For 7 crystals with the fcc structure, the density, Fermi velocity, density of states near the Fermi level and lattice parameter a were computed at the vdW-DF-C09 level with SIESTA. The results are collected in the table.

```
crystal  density (g/cm³)  mean Fermi velocity (×10⁵ m/s)  DOS within 0.2 eV of the Fermi level (states/eV per atom)  a (Å)
Al                 2.696                          15.043                                                       0.39   4.05
Ag                10.664                          14.540                                                       0.26   4.07
Sb                 7.453                          13.606                                                       0.70   4.77
Cu                 9.343                          11.367                                                       0.29   3.56
Ir                22.503                           7.860                                                       0.93   3.84
Pt                21.448                           4.287                                                       1.81   3.92
Co                 9.372                           3.703                                                       1.16   3.47
```

The density of states near the Fermi level is mostly lower where the Fermi velocity is higher. This tendency is not followed by Al and Ag. Although Al has the higher Fermi velocity (15.043 ×10⁵ m/s against 14.540 ×10⁵ m/s), its density of states near the Fermi level is higher (0.39 states/eV per atom against 0.26 states/eV per atom). Of all entries, the density of states near the Fermi level is highest for Pt (1.81 states/eV per atom) and lowest for Ag (0.26 states/eV per atom).